Density and volume per atom of elemental crystals

For 14 elemental crystals I calculated the density and volume per atom with PBE in the unnamed plane-wave code. The results are in the table that follows.

| crystal | structure | density (g/cm³) | volume per atom (Å³) |
|---|---|---|---|
| H | fcc | 0.56 | 3.0 |
| C | Cmcm | 3.00 | 6.7 |
| Be | P-3 | 1.89 | 7.9 |
| V | P6/mmm | 5.97 | 14.2 |
| V | Pm-3m | 5.77 | 14.7 |
| Rh | P6_3mc | 10.33 | 16.5 |
| P | Fm-3m | 2.56 | 20.1 |
| P | P2_1/c | 2.42 | 21.3 |
| Cd | P4/mmm | 6.86 | 27.2 |
| In | P4/mmm | 6.22 | 30.7 |
| Te | P3_121 | 6.03 | 35.1 |
| Ca | Immm | 1.57 | 42.4 |
| Ba | I4_1/amd | 3.77 | 60.4 |
| Ba | Immm | 3.59 | 63.5 |

Comparing density with volume per atom across these crystals gives no recognisable trend. The density follows from two numbers, the mean atomic mass in u and the volume per atom in Å³. Dividing the first by the second and multiplying by 1.6605 gives g/cm³. No crystal in the table exceeds Rh in density (10.33 g/cm³), and none falls below H (0.56 g/cm³).